# Calculated maximum atomic spin moment and gap between filled and empty levels of nitrogen-doped crystals that contain oxygen

The maximum atomic spin moment and gap between filled and empty levels shown here for 13 nitrogen-doped crystals that contain oxygen come from HSE06@PBE calculations run in GPAW 26.7.0. Before these calculations, all structures had been relaxed with PBE.

| crystal | crystal structure | defect | max. spin moment of an atom (μB) | gap between filled and empty levels (eV) |
|---|---|---|---|---|
| AlGaO3 | Cm | N-doped, cell of 30 atoms | 0.291 | 3.432 |
| Y2SiGeO7 | Cm | N-doped, cell of 33 atoms | 0.279 | 3.001 |
| SiO2 | P3_121 | N-doped, cell of 27 atoms | 0.284 | 2.821 |
| HfSn3O8 | Pmmm | N-doped, cell of 24 atoms | 0.296 | 2.739 |
| Ta2O5 | Cmmm | N-doped, +1.5% biaxial strain in the (001) plane, cell of 28 atoms | 0.256 | 2.709 |
| GaInO3 | P6_3/mmc | N-doped, cell of 30 atoms | 0.301 | 2.617 |
| HfO2 | P4_2/mnm | N-doped, cell of 24 atoms | 0.262 | 2.493 |
| MgZnO2 | P-4m2 | N-doped, cell of 32 atoms | 0.250 | 1.905 |
| Mg3ZnO4 | R-3m | N-doped, cell of 72 atoms | 0.235 | 1.898 |
| MgZnW2O8 | P2 | N-doped, cell of 24 atoms | 0.243 | 1.868 |
| ZrHfO4 | P-4m2 | N-doped, cell of 24 atoms | 0.226 | 1.659 |
| Y2O3 | P-3m1 | N-doped, +1% biaxial strain in the (0001) plane, cell of 30 atoms | 0.261 | 1.615 |
| SrAg4PbO4 | C2 | N-doped, cell of 30 atoms | 0.206 | 1.344 |

Among these, N-doped AlGaO3 has the largest gap between filled and empty levels (3.432 eV) and N-doped SrAg4PbO4 has the smallest gap between filled and empty levels (1.344 eV). The maximum atomic spin moment and the gap between filled and empty levels mostly move together, so a larger maximum atomic spin moment usually means a larger gap between filled and empty levels. N-doped GaInO3 doesn't follow this tendency: its maximum atomic spin moment is larger than that of N-doped Y2SiGeO7 (0.301 μB against 0.279 μB), yet its gap between filled and empty levels is smaller (2.617 eV against 3.001 eV). N-doped Y2O3 breaks the pattern too when set against N-doped Mg3ZnO4. Its maximum atomic spin moment is larger (0.261 μB compared with 0.235 μB), but the gap between filled and empty levels of N-doped Y2O3 (1.615 eV) is smaller than that of N-doped Mg3ZnO4 (1.898 eV).